**Films with (10-10) faces that contain cobalt: density of states near the Fermi level, work function and net spin moment per atom**

The table below lists density of states near the Fermi level, work function and net spin moment per atom for 8 films with (10-10) faces that contain cobalt, all calculated with PBE in SIESTA.

```
crystal	crystal structure	film	DOS within 0.2 eV of the Fermi level (states/eV per atom)	work function (eV)	net moment per atom (μB)
CoRu4(10-10)	–	12 Å, Co at the surface	1.22	4.5	0.3
CoIr(10-10)	NiAs type	9.2 Å	1.48	4.7	1.0
Co2Pd(10-10)	CdI2 type	9.1 Å	1.03	4.4	1.3
CoRh(10-10)	R-3m	6.1 Å	1.54	4.4	1.3
Co4Ru(10-10)	–	11 Å, Ru at the surface	1.15	4.7	1.4
Co4Rh(10-10)	–	11 Å, Rh at the surface	1.00	4.7	1.5
Co(10-10)	–	11 Å, Co at the surface	0.92	4.5	1.7
FeCo4(10-10)	–	11 Å, Fe at the surface	0.98	4.3	1.9
```

The net spin moment per atom of FeCo4(10-10) is largest in the table at 1.9 μB, while that of CoRu4(10-10) is smallest at 0.3 μB. Density of states near the Fermi level and net spin moment per atom tend to move in opposite directions here: where the density of states near the Fermi level is higher, the net spin moment per atom is mostly smaller. Compare CoRh(10-10) with CoRu4(10-10): density of states near the Fermi level is 1.54 states/eV per atom and 1.22 states/eV per atom, net spin moment per atom is 1.3 μB and 0.3 μB. So CoRh(10-10) has the higher density of states near the Fermi level but the larger net spin moment per atom.